# Crystals that contain lead, calculated effective hole mass, density and effective electron mass

Below are the effective hole mass, density and effective electron mass of 12 crystals that contain lead. The values come from AM05 calculations done in SIESTA, not from measurement.

```
crystal            hole mass (mₑ)  density (g/cm³)  electron mass (mₑ)
PbTe (rock salt)             0.11             8.12                 0.1
PbTiO3 (Amm2)                0.45             8.12                 0.8
Pb5Te4S (I4/mmm)             0.12             8.04                 0.2
SnPb3Te4 (P4/mmm)            0.07             7.74                 0.1
PbS (rock salt)              0.13             7.52                 0.1
ZnHgPbSe3 (P3m1)             0.59             6.64                 0.2
AgPbI3 (Cmcm)                0.56             6.61                 0.4
ZnPb3Te3Se (R3m)             0.52             6.18                 0.5
InPbI3 (Cmcm)                1.21             5.83                 0.3
Cs3TlPb4Br12 (Pm)            2.86             5.20                 0.6
CsPbI3 (I4/mcm)              0.23             4.89                 0.2
MgPbS2 (P3m1)                0.65             4.25                 0.5
```

- Averaged over the 4 crystals that contain tellurium, the density is 7.52 g/cm³. For the rest it is 6.13 g/cm³.
- As a rule, the density tends to be lower where the effective hole mass is larger.
- Against the tendency, the density of ZnHgPbSe3 is higher than that of CsPbI3 (6.64 g/cm³ against 4.89 g/cm³), even though ZnHgPbSe3 has the larger effective hole mass (0.59 mₑ against 0.23 mₑ).

Not every crystal here is known to be makeable. Calculations of this kind cannot show that, and some of these crystals exist only on paper.